Calculated band gap and mean nearest-neighbour distance of films that contain oxygen

Below are the band gap and mean nearest-neighbour distance of 13 films that contain oxygen. They come from PBEsol calculations in VASP 6.6.1.

| crystal | crystal structure | film | band gap (eV) | mean nearest-neighbour distance (Å) |
|---|---|---|---|---|
| HfWO4(100) | P4/nmm | 5.3 Å | 0.0 | 2.0531 |
| VSnO4(100) | Cmmm | 6.5 Å | 0.4 | 1.8814 |
| KBrO4(001) | I4_1/a | 13.0 Å | 3.2 | 1.8351 |
| SiO2(100) | rutile | 6.3 Å | 4.7 | 1.7298 |
| Na2SO4(001) | Fddd | 9.3 Å | 4.8 | 1.7275 |
| TiNbO4(100) | – | 10 Å, O at the surface | 0.0 | 1.9174 |
| MnO2(001) | Pnma | 9.3 Å | 0.3 | 1.8465 |
| TiRuO4(001) | P2_1/c | 7.3 Å | 0.0 | 1.8763 |
| Zn3SO2(10-10) | – | 8 Å, S at the surface | 0.0 | 1.9998 |
| AuO2(001) | I4_1/amd | 9.5 Å | 0.0 | 2.0650 |
| ZrTiO4(010) | P2_1/m | 7.2 Å | 3.2 | 1.9054 |
| Na2LiN3O6(010) | Imm2 | 10.3 Å | 2.3 | 1.5212 |
| ScTaO4(001) | P2/c | 7.7 Å | 3.0 | 1.9243 |

The mean nearest-neighbour distance largely runs against the band gap. Crystals with a larger band gap mostly show a smaller mean nearest-neighbour distance. ScTaO4(001) and TiRuO4(001) go against this trend. The band gap of ScTaO4(001) is larger (3.0 eV against 0.0 eV). Yet its mean nearest-neighbour distance is larger: 1.9243 Å against 1.8763 Å.

ZrTiO4(010) and MnO2(001) form another counterexample. The band gap of ZrTiO4(010) is larger (3.2 eV against 0.3 eV), while its mean nearest-neighbour distance is larger (1.9054 Å against 1.8465 Å). AuO2(001) has the largest mean nearest-neighbour distance, 2.0650 Å. Na2LiN3O6(010) has the smallest mean nearest-neighbour distance, 1.5212 Å.